### Heat capacity at 300 K and isotopically pure lattice thermal conductivity at 300 K of crystals of two elements

The table lists the heat capacity at 300 K and isotopically pure lattice thermal conductivity at 300 K of 17 crystals of two elements. All values were calculated with PBEsol in Quantum ESPRESSO 7.5.

```
crystal               isobaric heat capacity at 300 K (J/(K·mol of atoms))  lattice thermal conductivity at 300 K, single isotopes (W/(m K))
Rb2Se (antifluorite)                                                 25.48                                                                 2
CdAs2 (I4_122)                                                       23.90                                                                 3
K2O (antifluorite)                                                   24.57                                                                 3
K2S (antifluorite)                                                   24.83                                                                 4
Na2Se (antifluorite)                                                 24.72                                                                 4
LiO (P6_3/mmc)                                                       19.15                                                                 6
ZnF2 (rutile)                                                        21.84                                                                 8
NaF (rock salt)                                                      23.66                                                                15
ZnTe (wurtzite)                                                      24.15                                                                17
Li2O (antifluorite)                                                  17.92                                                                20
CaS (rock salt)                                                      23.39                                                                30
ZnO (zinc blende)                                                    20.10                                                                56
ScN (P6_3/mmc)                                                       18.65                                                                76
Be2C (antifluorite)                                                  12.65                                                               114
AlN (P4_2/mnm)                                                       15.37                                                               221
SiC (wurtzite)                                                       13.63                                                               553
BSb (zinc blende)                                                    18.73                                                               635
```

In the table, the isotopically pure lattice thermal conductivity at 300 K ranges from 2 W/(m K) for Rb2Se to 635 W/(m K) for BSb. So BSb has the highest isotopically pure lattice thermal conductivity at 300 K and Rb2Se the lowest isotopically pure lattice thermal conductivity at 300 K. There is a trend in the table. Crystals with a higher heat capacity at 300 K tend to have a lower isotopically pure lattice thermal conductivity at 300 K. ZnTe does not fit the trend when compared with LiO. It has the higher heat capacity at 300 K of the two (24.15 J/(K·mol of atoms) and 19.15 J/(K·mol of atoms)). However, its isotopically pure lattice thermal conductivity at 300 K is higher (17 W/(m K) and 6 W/(m K)).